### Results for crystals of three elements: densities of states near the Fermi level

This table collects calculated densities of states near the Fermi level for 6 crystals of three elements, obtained with LDA+SOC in VASP 6.6.1. A prior relaxation with r2SCAN provided the crystal structures for these calculations. Unlike the other columns, the mean atomic mass comes directly from the formula, not from the calculations.

| crystal | DOS within 0.2 eV of the Fermi level (states/eV per atom) | mean atomic mass (u) |
|---|---|---|
| PdPtSi (Amm2) | 0.22 | 109.86 |
| LaRhGe3 (I4mm) | 0.34 | 91.94 |
| SiPbP2 (I-42d) | 0.04 | 74.31 |
| BaTaO3 (cubic perovskite) | 0.23 | 73.26 |
| HfCuN2 (P3m1) | 0.89 | 67.51 |
| HfMnN2 (P3m1) | 0.80 | 65.36 |

As a tendency, density of states near the Fermi level and mean atomic mass move in opposite directions across these crystals. The tendency does not hold for PdPtSi and SiPbP2. With 0.22 states/eV per atom against 0.04 states/eV per atom, PdPtSi leads in density of states near the Fermi level, while its mean atomic mass of 109.86 u is higher than the 74.31 u of SiPbP2. The highest density of states near the Fermi level in the table belongs to HfCuN2 (0.89 states/eV per atom), the lowest to SiPbP2 (0.04 states/eV per atom).